# Calculated mean nearest-neighbour distance and surface energy of films with (110) faces

For 13 films with (110) faces, the following table gives the mean nearest-neighbour distance and surface energy. All values were calculated with PBE, using CP2K.

```
crystal	crystal structure	film	mean nearest-neighbour distance (Å)	surface energy (J/m²)
AgInTe2(110)	I-42d	6.8 Å	2.793	0.2
TaW3(110)	Fm-3m	6.7 Å	2.718	3.3
W(110)	bcc	6.7 Å	2.693	3.4
AlSb(110)	zinc blende	11.0 Å	2.685	0.6
InAs(110)	zinc blende	10.9 Å	2.673	0.4
CdSe(110)	zinc blende	11.0 Å	2.656	0.3
NiPtRu2(110)	P4mm	7.6 Å	2.544	2.5
Al2NiRu(110)	P4/mmm	8.4 Å	2.505	1.9
AlP(110)	zinc blende	11.7 Å	2.358	0.9
ScInN2(110)	P4/mmm	6.8 Å	2.249	0.9
ZrN(110)	rock salt	8.1 Å	2.198	2.6
BP(110)	zinc blende	19.2 Å	1.949	2.0
TiO2(110)	I4_1/amd	5.3 Å	1.821	0.9
```

No crystal in the table exceeds W(110) in surface energy, which reaches 3.4 J/m² there, and none falls below AgInTe2(110), at 0.2 J/m². Knowing the surface energy of a crystal in this table tells us little about its mean nearest-neighbour distance. If we separate the 3 crystals that contain indium from the rest, we find a mean surface energy of 0.5 J/m² for them and of 1.8 J/m² for the others.